**Calculated outward shift of the neighbours, maximum shift of a host atom and defect formation energy of point defects in crystals that contain oxygen**

We calculated the outward shift of the neighbours, maximum shift of a host atom and defect formation energy of 10 point defects in crystals that contain oxygen. The calculations used SevenNet-l3i5 and were run in SevenNet 0.13.0.

| crystal | crystal structure | defect | mean outward shift of neighbours (Å) | max. shift of a host atom (Å) | defect formation energy (eV) |
|---|---|---|---|---|---|
| GaInO3 | R3c | Ga-on-In antisite, cell of 40 atoms | -0.12 | 0.2 | -0.4 |
| La2Lu2Y2O9 | P3m1 | Lu-on-Y antisite (site 1 of 2), cell of 45 atoms | -0.06 | 0.1 | -0.2 |
| BiSbO4 | C2/c | Sb-on-Bi antisite, cell of 36 atoms | -0.03 | 0.1 | -0.1 |
| GeSnO4 | Pnc2 | Ge-on-Sn antisite, cell of 24 atoms | -0.11 | 0.1 | 0.4 |
| SnSiO4 | Cmmm | O vacancy (next to 1 Si and 2 Sn), +2% biaxial strain in the (001) plane, cell of 23 atoms | -0.10 | 0.2 | 3.3 |
| ZnRh2O4 | spinel | Rh-on-Zn antisite, cell of 56 atoms | 0.07 | 0.1 | 3.3 |
| TiO2 | I4_1/amd | Ti vacancy, cell of 29 atoms | 0.14 | 0.2 | 5.5 |
| HfO2 | P2_1/c | O vacancy (3-fold site), cell of 23 atoms | -0.01 | 0.1 | 7.0 |
| Li2TaNbO6 | R3 | Li-on-Ta antisite, cell of 40 atoms | 0.11 | 0.2 | 12.1 |
| CeO2 | fluorite | Ce vacancy, cell of 23 atoms | 0.13 | 0.1 | 16.6 |

- The outward shift of the neighbours is largest for the Ti vacancy in TiO2 (0.14 Å) and smallest for the Ga-on-In antisite in GaInO3 (-0.12 Å).
- In general, a larger outward shift of the neighbours goes with a higher defect formation energy.
- The Lu-on-Y antisite in La2Lu2Y2O9 and the Ge-on-Sn antisite in GeSnO4 go against this. The Lu-on-Y antisite in La2Lu2Y2O9 has a larger outward shift of the neighbours (-0.06 Å against -0.11 Å), yet its defect formation energy is lower (-0.2 eV against 0.4 eV).
- The Sb-on-Bi antisite in BiSbO4 and the O vacancy in SnSiO4 form one more exception. The outward shift of the neighbours is larger for the Sb-on-Bi antisite in BiSbO4 (-0.03 Å) than for the O vacancy in SnSiO4 (-0.10 Å). The defect formation energy, however, is lower for the Sb-on-Bi antisite in BiSbO4. It is -0.1 eV, compared with 3.3 eV for the O vacancy in SnSiO4.